Each row of the table is one of 9 films with (11-20) faces. The columns hold ionisation energy, surface energy and minimum direct gap, and these were computed in Quantum ESPRESSO with PBE.

<table>
<tr><th>crystal</th><th>crystal structure</th><th>film</th><th>ionisation energy (eV)</th><th>surface energy (J/m²)</th><th>minimum direct gap (eV)</th></tr>
<tr><td>BN(11-20)</td><td>wurtzite</td><td>12.8 Å</td><td>6.7</td><td>2.20</td><td>4.4</td></tr>
<tr><td>ZnTe(11-20)</td><td>wurtzite</td><td>8.7 Å</td><td>5.4</td><td>0.20</td><td>2.0</td></tr>
<tr><td>LiNbS3(11-20)</td><td>R3c</td><td>6.3 Å</td><td>6.1</td><td>0.25</td><td>1.2</td></tr>
<tr><td>Ge2SnTe2Se(11-20)</td><td>P3m1</td><td>6.3 Å</td><td>4.9</td><td>0.32</td><td>0.8</td></tr>
<tr><td>GaInAs2(11-20)</td><td>P3m1</td><td>4.2 Å</td><td>5.4</td><td>0.33</td><td>1.8</td></tr>
<tr><td>Al2O3(11-20)</td><td>R3m</td><td>9.1 Å</td><td>6.7</td><td>1.39</td><td>3.4</td></tr>
<tr><td>GaCuO2(11-20)</td><td>P6_3/mmc</td><td>6.0 Å</td><td>4.9</td><td>0.80</td><td>0.7</td></tr>
<tr><td>ZrSiC2(11-20)</td><td>P6_3mc</td><td>6.6 Å</td><td>3.5</td><td>1.14</td><td>1.0</td></tr>
<tr><td>ZnBe3Te2S2(11-20)</td><td>R3m</td><td>9.6 Å</td><td>5.4</td><td>0.28</td><td>2.3</td></tr>
</table>

The minimum direct gap is largest for BN(11-20) (4.4 eV) and smallest for GaCuO2(11-20) (0.7 eV). Most crystals with a larger minimum direct gap also have a higher ionisation energy. This is a tendency, not a strict rule. ZnTe(11-20) and LiNbS3(11-20) go against this tendency. ZnTe(11-20) has the larger minimum direct gap of the two (2.0 eV and 1.2 eV), but its ionisation energy of 5.4 eV is lower than that of LiNbS3(11-20), which is 6.1 eV.